Electron affinity, minimum direct gap and layer spacing for a set of sheets that contain fluorine

Calculations with rev-vdW-DF2 in VASP give the electron affinity, minimum direct gap and layer spacing of the 6 sheets that contain fluorine listed here.

| crystal | form | electron affinity (eV) | minimum direct gap (eV) | layer spacing (Å) |
|---|---|---|---|---|
| SnF4 | 2 layers | 7.371 | 3.63 | 3.98 |
| WO2F2 | 3 layers | 6.561 | 3.65 | 4.38 |
| SrBiS2F | 2 layers | 4.724 | 0.70 | 13.98 |
| PbIF | 2 layers | 4.527 | 2.03 | 9.13 |
| TlF | 3 layers | 2.729 | 3.13 | 6.16 |
| BaSnF4 | 2 layers | 2.264 | 3.51 | 11.01 |

As a rule, a larger layer spacing goes with a smaller minimum direct gap, though the pattern is not strict. The trend does not hold everywhere. Compared with SnF4, WO2F2 has a larger layer spacing (4.38 Å against 3.98 Å), but its minimum direct gap is larger (3.65 eV against 3.63 eV). The largest layer spacing in the table belongs to SrBiS2F (13.98 Å), the smallest to SnF4 (3.98 Å).